# Calculated values of effective hole mass and volume per atom for crystals that contain boron

Calculations with SCAN in VASP 6.6.1 yield the effective hole mass and volume per atom for 12 crystals that contain boron. These values make up the table. The mean atomic mass in the table comes from the chemical formula, not from the calculations.

| crystal | mean atomic mass (u) | hole mass (mₑ) | volume per atom (Å³) |
|---|---|---|---|
| Al3BSb4 (P-4m2) | 72 | 0.16 | 26.44 |
| B5As4P (R3m) | 38 | 0.24 | 13.22 |
| Ga2BP3 (P3m1) | 41 | 0.25 | 17.25 |
| B5SbAs4 (R3m) | 48 | 0.27 | 14.54 |
| B4P3N (P-43m) | 19 | 0.28 | 10.07 |
| AlBAsN (R3m) | 32 | 0.31 | 12.32 |
| Al2BAsP2 (I-4m2) | 34 | 0.31 | 18.00 |
| Al2BP3 (P3m1) | 26 | 0.35 | 17.49 |
| BP (wurtzite) | 21 | 0.36 | 11.56 |
| GaB2PN2 (P3m1) | 25 | 0.37 | 9.72 |
| B4PN3 (P-43m) | 15 | 0.41 | 7.30 |
| AlB3N4 (P-4m2) | 14 | 0.83 | 6.89 |

The effective hole mass mostly falls as the mean atomic mass rises. Al2BP3 and B4P3N form an exception. The mean atomic mass of Al2BP3 (26 u) is higher than that of B4P3N (19 u). Even so, the effective hole mass of Al2BP3 (0.35 mₑ) is larger than that of B4P3N (0.28 mₑ). A mean effective hole mass of 0.44 mₑ holds for the 5 crystals that contain nitrogen. The rest have a mean of 0.28 mₑ. Among these crystals, AlB3N4 reaches the largest effective hole mass. The crystal with the smallest effective hole mass is Al3BSb4.